We calculated the net spin moment per atom, band gap and surface energy of 6 films that contain arsenic with PBEsol, using VASP 6.6.1, and collect the results here.

```
crystal          crystal structure    film  net moment per atom (μB)  band gap (eV)  surface energy (J/m²)
Fe2AsI(11-20)                P-6m2   5.6 Å                       1.3          0.000                  0.553
SrMn2As2(11-20)              P-3m1   7.9 Å                       1.1          0.000                  0.908
Mn2BiAs(11-20)               P-6m2   7.6 Å                       1.6          0.000                  0.962
ThCo2As2(100)               P4/nmm   6.2 Å                       0.1          0.000                  1.543
MnCuAs(100)                 P4/nmm   8.9 Å                       1.0          0.000                  1.130
MnGaFeAs(001)                 P2_1  14.1 Å                       0.9          0.000                  1.596
```

In general, crystals with a higher surface energy have a smaller net spin moment per atom, although the relation is only approximate. The trend does not hold for Mn2BiAs(11-20) and Fe2AsI(11-20). With 0.962 J/m² against 0.553 J/m², Mn2BiAs(11-20) has the higher surface energy, and still its net spin moment per atom, at 1.6 μB, is larger than that of Fe2AsI(11-20), at 1.3 μB. The surface energy spans from 0.553 J/m² for Fe2AsI(11-20) to 1.596 J/m² for MnGaFeAs(001).